Collected here are the mean nearest-neighbour distance and maximum atomic spin moment of 8 crystals that contain hafnium. None of the values is taken from experiment, since each was obtained in a PBE calculation with VASP 6.6.1.

| crystal | mean nearest-neighbour distance (Å) | max. spin moment of an atom (μB) |
|---|---|---|
| HfVGe2 (R-3m) | 2.58 | 0.77 |
| Hf2TiVSe8 (Pm) | 2.48 | 1.20 |
| ZrHfMo2O8 (C222) | 2.04 | 1.56 |
| HfTa2NiO8 (P2) | 1.97 | 1.59 |
| Hf3Fe8W (P3m1) | 2.55 | 1.71 |
| HfFe2SnSb (I4mm) | 2.69 | 2.56 |
| BaHfMn2O6 (R3) | 2.04 | 4.29 |
| HfMn2SnO6 (R3) | 2.07 | 4.39 |

The calculated maximum atomic spin moment reaches its largest value for HfMn2SnO6, namely 4.39 μB, and its smallest for HfVGe2, namely 0.77 μB. The values of mean nearest-neighbour distance give no useful indication of the maximum atomic spin moment within this set of crystals. Averaged over the 4 crystals that contain oxygen, the maximum atomic spin moment comes to 2.96 μB, compared with 1.56 μB for the others.